For this exercise, the density, bulk modulus, band gap and Poisson's ratio of 6 crystals that contain arsenic were calculated with GFN1-xTB, using tblite, and collected in the table below.

```
crystal,structure,density (g/cm³),bulk modulus (GPa),band gap (eV),Poisson's ratio
B3SbAs2N2,P3m1,5.687,133.06,0.000,0.3761
BAs,P-6m2,4.104,73.68,0.438,0.2866
B4As3P,P-43m,4.846,156.42,1.431,0.1749
B4AsP3,P-43m,3.575,158.91,1.843,0.1731
B4AsP3,Cm,3.572,159.35,2.286,0.1692
B4AsN3,P-43m,4.295,280.05,3.788,0.1923
```

- Reading down the column, we found the highest Poisson's ratio for B3SbAs2N2 (0.3761) and the lowest Poisson's ratio for B4AsP3 (Cm) (0.1692).
- Crystals with a higher Poisson's ratio mostly had a higher density as well, though the tendency was not strict.
- For BAs compared with B4As3P, the tendency was reversed. The Poisson's ratio was 0.2866 against 0.1749, while the density was 4.104 g/cm³ against 4.846 g/cm³, so BAs had the higher Poisson's ratio and still the lower density.
- Taking only the 3 crystals that contain phosphorus, we obtained a mean Poisson's ratio of 0.1724, compared with 0.2850 for all others.
- With a Poisson's ratio of 0.1749, B4As3P was close to B4AsP3 (P-43m) at 0.1731. Their densities, however, were clearly apart, at 4.846 g/cm³ and 3.575 g/cm³.